Crystals of space group Pmm2 that contain arsenic: lattice parameter a and Poisson's ratio

I calculated the lattice parameter a and Poisson's ratio of 11 crystals of space group Pmm2 that contain arsenic with PBEsol, using VASP 6.6.1, and the table lists the results.

```
crystal        a (Å)  Poisson's ratio
BAsC2          2.930            0.155
B3AsP2         3.256            0.142
GaBAsP         3.531            0.217
In3BAs2P2      3.917            0.328
Ga4As3P        3.966            0.242
Ga4SbAs3       4.087            0.246
Al4SbAs3       4.102            0.270
AlIn3As4       4.228            0.288
Al2GaInSb2As2  4.261            0.274
GaInSbAs       4.287            0.278
In4SbAs3       4.383            0.298
```

The Poisson's ratio ranges from 0.142 for B3AsP2 to 0.328 for In3BAs2P2. I see a general tendency for the Poisson's ratio to be higher in crystals whose lattice parameter a is larger. The tendency does not hold for Al2GaInSb2As2 and In3BAs2P2: with 4.261 Å the lattice parameter a of Al2GaInSb2As2 is larger than the 3.917 Å of In3BAs2P2, while the Poisson's ratio of Al2GaInSb2As2, 0.274, is lower than that of In3BAs2P2, 0.328.